### Calculated formation energy, c-axis phonon-limited resistivity at 300 K and electron–phonon coupling constant for crystals of space group P-6m2

Let's start with the table. It holds the formation energy, c-axis phonon-limited resistivity at 300 K and electron–phonon coupling constant of 12 crystals of space group P-6m2, all computed with r2SCAN in the unnamed code.

| crystal | formation energy (eV/atom) | c-axis phonon-limited resistivity at 300 K (μΩ cm) | electron–phonon coupling λ |
|---|---|---|---|
| TaMoC2 | −0.26 | 89.35 | 0.8 |
| Ta3MoN4 | −1.10 | 34.17 | 0.6 |
| Mo2AlC | −0.11 | 99.44 | 0.6 |
| Nb2SiC | −0.36 | 119.86 | 0.5 |
| ZrNi6Si4 | −0.67 | 30.87 | 0.5 |
| BaAlGa | −0.44 | 199.51 | 0.5 |
| NbAlWC | −0.33 | 54.13 | 0.4 |
| NbW2C3 | −0.24 | 82.08 | 0.4 |
| InCu6Sn | 0.01 | 6.13 | 0.3 |
| Ir3Ru3W2 | −0.29 | 10.78 | 0.2 |
| Ti4InSnC2 | −0.84 | 39.94 | 0.2 |
| Mo2P3 | −0.61 | 351.81 | 0.2 |

Of all the crystals here, InCu6Sn has the highest formation energy, at 0.01 eV/atom, and Ta3MoN4 has the lowest, at −1.10 eV/atom. The formation energy and the c-axis phonon-limited resistivity at 300 K seem unrelated for these crystals, at least in any way the table makes clear.